**Results for crystals of space group R-3m: c-axis Drude plasma energy, basal-plane product of resistivity and mean free path and volume per atom**

The table lists c-axis Drude plasma energy, basal-plane product of resistivity and mean free path and volume per atom for 6 crystals of space group R-3m. We compute all values with PBEsol in GPAW.

| crystal | c-axis Drude plasma energy (eV) | basal-plane product of resistivity and mean free path (×10⁻¹⁶ Ω m²) | volume per atom (Å³) |
|---|---|---|---|
| TiNbSi2 | 3.1 | 12.3 | 16.3 |
| ZrTiC2 | 3.6 | 29.8 | 11.3 |
| Hf2CO | 3.9 | 9.5 | 12.0 |
| TiTaGe2 | 3.9 | 12.7 | 17.2 |
| InTl | 9.4 | 8.5 | 26.7 |
| InHg | 9.4 | 8.5 | 24.4 |

The table shows the c-axis Drude plasma energy mostly following the volume per atom: larger volume per atom, higher c-axis Drude plasma energy. Not every pair follows the pattern. For TiNbSi2 and ZrTiC2, the volumes per atom are 16.3 Å³ and 11.3 Å³, so TiNbSi2 has the larger volume per atom, yet the c-axis Drude plasma energies are 3.1 eV and 3.6 eV, and the c-axis Drude plasma energy of TiNbSi2 is the lower one. For the 3 entries that contain titanium, the mean volume per atom comes to 14.9 Å³. The other entries give 21.0 Å³.